This section collects effective electron mass and effective hole mass for 8 crystals that contain chlorine. The values are results of PBE calculations carried out with FLEUR. Before these calculations, all structures were relaxed with PBEsol. The mean atomic mass listed in the table is not a calculated result. It follows directly from the chemical formula.

```
crystal            structure  mean atomic mass (u)  electron mass (mₑ)  hole mass (mₑ)
Cs2LiGaCl6              R-3m                 55.52                 0.8            1.67
RbKPtCl6               F-43m                 59.15                 0.7            2.53
CsCl               CsCl type                 84.18                 0.6            1.31
Li5BrCl4                R-3m                 25.64                 0.5            0.84
KNa2Cl3                 Immm                 31.90                 0.4            1.49
Cs3RbCl4               Im-3m                 78.25                 0.4            1.29
CsCdCl3     cubic perovskite                 70.33                 0.3            0.58
CsSnCl3     cubic perovskite                 71.59                 0.1            0.07
```

There is a general tendency for the effective hole mass to be larger in crystals whose effective electron mass is larger. Against this trend, Li5BrCl4 has a larger effective electron mass than KNa2Cl3 (0.5 mₑ versus 0.4 mₑ), and still the effective hole mass of Li5BrCl4 is smaller: 0.84 mₑ against 1.49 mₑ. Of all entries, CsSnCl3 shows the smallest effective hole mass, 0.07 mₑ, and RbKPtCl6 the largest, 2.53 mₑ.